Calculated values of the minimum direct gap and volume per atom are reported here for 18 crystals of four elements. All calculations used PBEsol as implemented in VASP 6.6.1.

| crystal | structure | minimum direct gap (eV) | volume per atom (Å³) |
|---|---|---|---|
| CsPH2O4 | P2_1/m | 5.4 | 14.4 |
| YScTi2O7 | C2 | 3.8 | 13.7 |
| Y3Sc3Ta2O14 | C2 | 3.6 | 12.3 |
| ScNbSi2O8 | I-4m2 | 3.2 | 10.4 |
| NaLaSO | P4/nmm | 3.2 | 19.3 |
| HfTi2Pb3O9 | Cm | 2.5 | 12.9 |
| Mg3GaInO6 | R3m | 2.2 | 11.8 |
| SrSn2PbO6 | Pmm2 | 2.1 | 13.6 |
| Na2TaNbO6 | P4/mmm | 2.0 | 12.3 |
| TaVCu6Se8 | P-4m2 | 1.1 | 21.5 |
| ScCuW2O8 | P2 | 1.0 | 11.3 |
| CdPbTeS | R3m | 0.9 | 26.2 |
| YSc4In2N7 | Cm | 0.8 | 12.0 |
| YTi2CuO6 | Pmn2_1 | 0.8 | 10.9 |
| HgPb3Te3S | Pmm2 | 0.4 | 31.2 |
| B4As2PN | P-42m | 0.4 | 10.9 |
| AlGaIn2As4 | P-42m | 0.2 | 25.4 |
| Zn3CdTeS3 | P3m1 | 0.1 | 22.7 |

The volume per atom and the minimum direct gap of these crystals do not appear to be related in any systematic way. Among the crystals listed, HgPb3Te3S has the largest volume per atom (31.2 Å³) and ScNbSi2O8 the smallest (10.4 Å³). Of the crystals listed, 3 contain tellurium. Their mean volume per atom is 26.7 Å³, while that of the others is 14.2 Å³.